The table lists the band gap and effective hole mass of 8 crystals that contain scandium, calculated with PBEsol in VASP 6.6.1.

```
crystal      structure  band gap (eV)  hole mass (mₑ)
KScSiO4           P6_3          4.287            2.70
ScInCu2O4         P312          1.247            2.61
ScAl2Ga5O12         R3          3.467            2.19
ScInTl2F6        Fm-3m          1.772            1.30
LuYSc2O6          Imm2          3.349            1.07
YScAl2O6        P4/mmm          1.795            0.68
Sc2InB2N5         R-3m          0.424            0.59
K2LaScTe4         C2/m          0.997            0.36
```

- The values of band gap span from 4.287 eV for KScSiO4 down to 0.424 eV for Sc2InB2N5.
- Most crystals with a larger band gap also show a larger effective hole mass.
- Compared with ScInCu2O4, LuYSc2O6 goes against the tendency. Its band gap is larger (3.349 eV against 1.247 eV), but its effective hole mass is smaller (1.07 mₑ against 2.61 mₑ).
- Averaged over the 5 crystals that contain oxygen, the band gap is 2.829 eV. The remaining crystals average 1.064 eV.

Measured band gaps are usually larger than those calculated with PBEsol.